## Results of a calculation of formation energy and volume per atom for crystals of space group Cmmm that contain oxygen

We calculated the formation energy and volume per atom of 9 crystals of space group Cmmm that contain oxygen with MACE-MPA-0 as implemented in MACE 0.3.16, and the table that follows reports the values obtained.

| crystal | formation energy (eV/atom) | volume per atom (Å³) |
|---|---|---|
| Ti3SiO8 | -3.04 | 9.9 |
| Zr2TiPb3O9 | -2.52 | 14.2 |
| SiGe3O8 | -2.03 | 9.3 |
| SiSn3O8 | -2.00 | 11.3 |
| NbOsO4 | -1.79 | 11.6 |
| SiPb3O8 | -1.35 | 12.8 |
| SrPt3O6 | -1.17 | 12.7 |
| Na6AgAuO4 | -1.16 | 18.6 |
| BiSbSeO2 | -1.04 | 18.2 |

On the whole, the volume per atom is larger where the formation energy is higher, even if not every pair of crystals follows this pattern. One pair that departs from this trend is NbOsO4 and Zr2TiPb3O9. Although the formation energy of NbOsO4 is higher (-1.79 eV/atom compared with -2.52 eV/atom), its volume per atom of 11.6 Å³ is smaller than the 14.2 Å³ found for Zr2TiPb3O9.